### Computed distance to the site's neighbours and change in volume per atom across boron-doped crystals

Below are 8 boron-doped crystals with their distance to the site's neighbours and change in volume per atom, each calculated in tblite using GFN1-xTB.

| crystal | crystal structure | defect | mean distance to neighbours (Å) | change in volume (%) |
|---|---|---|---|---|
| Ti2CN | P4/mmm | B-doped, cell of 32 atoms | 2.1503 | 0.7 |
| SiGe3 | P3m1 | B-doped, cell of 32 atoms | 2.2489 | -2.7 |
| SiGe7 | Amm2 | B-doped, cell of 32 atoms | 2.2275 | -3.1 |
| Ge3C | P3m1 | B-doped, cell of 36 atoms | 2.2220 | -0.1 |
| Si6GeSn | P-42m | B-doped, cell of 32 atoms | 2.1163 | -3.5 |
| Al5Ga3AsP7 | R3m | B-doped, cell of 48 atoms | 2.1461 | -2.2 |
| Si5Sn | P-3m1 | B-doped, cell of 36 atoms | 2.2070 | -3.1 |
| C | diamond | B-doped, cell of 54 atoms | 1.5825 | 0.5 |

Sorted by distance to the site's neighbours, the crystals show no clear pattern in change in volume per atom. Compare B-doped SiGe7 and B-doped Ge3C. Their distances to the site's neighbours nearly match at 2.2275 Å and 2.2220 Å, while their changes in volume per atom stand clearly apart at -3.1 % and -0.1 %.